Shear modulus, volume per atom and Debye temperature in a set of crystals that contain tellurium

Listed below are 15 crystals that contain tellurium together with their shear modulus, volume per atom and Debye temperature, each obtained from an r2SCAN calculation in the unnamed code.

| crystal | structure | shear modulus (GPa) | volume per atom (Å³) | elastic Debye temperature (K) |
|---|---|---|---|---|
| Hg2TeS | P-4m2 | 8 | 30.58 | 113 |
| HgCdTe2 | Cm | 14 | 35.38 | 147 |
| Cd3HgTe3S | R3m | 14 | 32.65 | 161 |
| Cd3HgTe2SeS | Cm | 14 | 31.09 | 163 |
| HgZnTe2 | R3m | 18 | 31.91 | 172 |
| GaInAg2Te4 | I-4 | 16 | 32.38 | 172 |
| PbTe | rock salt | 26 | 34.87 | 183 |
| MgTe | R3m | 13 | 33.80 | 196 |
| PtTeS | F-43m | 25 | 25.18 | 204 |
| Zn5HgTe5S | P3m1 | 22 | 28.11 | 210 |
| Zn3CdTe3Se | P3m1 | 21 | 28.67 | 212 |
| In2Cu2TeSeS2 | P1 | 23 | 24.16 | 241 |
| Zn2TeSe | R3m | 27 | 25.62 | 251 |
| ZrSnTe | P4/nmm | 57 | 24.55 | 312 |
| FeTe2 | Pnnm | 80 | 21.19 | 372 |

Crystals with a larger volume per atom tend, on the whole, to have a lower Debye temperature. PbTe and Hg2TeS illustrate an exception: the volume per atom of PbTe (34.87 Å³) is larger than that of Hg2TeS (30.58 Å³), but the Debye temperature of PbTe (183 K) is higher than that of Hg2TeS (113 K). Likewise, MgTe has a larger volume per atom than Cd3HgTe2SeS (33.80 Å³ and 31.09 Å³ respectively), whereas its Debye temperature, at 196 K, is higher than that of Cd3HgTe2SeS, at 163 K. At 35.38 Å³, the volume per atom of HgCdTe2 exceeds that of every other entry, and at 21.19 Å³, the volume per atom of FeTe2 is below all the rest.